This brief covers 9 point defects in crystals that contain manganese. Their outward shift of the neighbours and maximum shift of a host atom were calculated with CHGNet 0.3.0, run in the chgnet package.

```
crystal	crystal structure	defect	mean outward shift of neighbours (Å)	max. shift of a host atom (Å)
Ti2MnNiO6	R3	Mn vacancy, cell of 39 atoms	0.094	0.148
MnO	R-3m	O vacancy, +4.5% biaxial strain in the (0001) plane, cell of 31 atoms	0.083	0.083
Mn3Ni2Si	Fd-3m	Ni vacancy, cell of 23 atoms	-0.022	0.056
MnSi	P2_13	Si-on-Mn antisite, cell of 32 atoms	0.018	0.143
K6MnO4	P6_3mc	O vacancy (8-fold site), cell of 43 atoms	0.289	0.424
MnAl2O4	spinel	Mn vacancy, cell of 27 atoms	0.071	0.116
MnNiF4	Cmmm	F vacancy (next to 1 Mn and 2 Ni), cell of 23 atoms	0.159	0.258
MnRh2O4	spinel	Rh vacancy, cell of 27 atoms	0.183	0.234
TiMnO3	R3c	Mn-on-Ti antisite, cell of 40 atoms	0.146	0.151
```

Of all the entries, the O vacancy in K6MnO4 has the largest outward shift of the neighbours, at 0.289 Å. The smallest outward shift of the neighbours, -0.022 Å, is found for the Ni vacancy in Mn3Ni2Si. On the whole, the maximum shift of a host atom rises with the outward shift of the neighbours. The O vacancy in MnO and the Si-on-Mn antisite in MnSi run against this: the O vacancy in MnO has the larger outward shift of the neighbours (0.083 Å against 0.018 Å), yet its maximum shift of a host atom is smaller, 0.083 Å against 0.143 Å. Of the entries, 6 contain oxygen. Their mean outward shift of the neighbours is 0.144 Å, compared with 0.052 Å for the others.